The table below lists formation energy, density of states near the Fermi level, volume per atom and density for 18 crystals of three elements. All values were calculated with PBE in GPAW.

| crystal | structure | formation energy (eV/atom) | DOS within 0.2 eV of the Fermi level (states/eV per atom) | volume per atom (Å³) | density (g/cm³) |
|---|---|---|---|---|---|
| Ta3Mn3Sn2 | P-6m2 | 0.13 | 0.841 | 16.83 | 11.66 |
| NbRuC | P-62m | 0.00 | 0.581 | 11.82 | 9.64 |
| ZrTiC | R3m | −0.66 | 0.569 | 15.16 | 5.52 |
| Lu2In3Sn3 | Pmm2 | −0.33 | 0.513 | 25.09 | 8.69 |
| YAg2P2 | I4/mmm | −0.46 | 0.407 | 18.78 | 6.48 |
| CuAg2Bi | P3m1 | 0.25 | 0.367 | 20.56 | 9.86 |
| InAu3Pd | P3m1 | −0.09 | 0.357 | 20.48 | 13.17 |
| MgAu4Ge | P-6m2 | −0.20 | 0.355 | 18.29 | 13.39 |
| AlInCu2 | P2/m | 0.09 | 0.341 | 16.24 | 6.87 |
| TiWO4 | I-4m2 | −2.36 | 0.333 | 11.22 | 7.29 |
| ZrHfN2 | P4/mmm | −1.72 | 0.312 | 11.90 | 10.38 |
| MnPdGe | P-62m | −0.27 | 0.308 | 15.02 | 8.62 |
| VMoO5 | I4mm | −1.98 | 0.305 | 16.68 | 3.23 |
| Ga3CoCu | P3m1 | −0.22 | 0.303 | 14.67 | 7.51 |
| HfTaC2 | P-3m1 | −0.40 | 0.290 | 12.53 | 12.70 |
| TaW2Si6 | Fmmm | −0.35 | 0.267 | 14.05 | 9.41 |
| NaHgCl2 | P4/mmm | −1.06 | 0.262 | 26.10 | 4.68 |
| ZrTiGe2 | P-6m2 | −0.61 | 0.229 | 19.06 | 6.19 |

NaHgCl2 has the largest volume per atom in the table, at 26.10 Å³. TiWO4 has the smallest, at 11.22 Å³. The formation energy does not follow the volume per atom in any clear way in this set. The 3 crystals that contain carbon have a mean volume per atom of 13.17 Å³. The others average 17.66 Å³.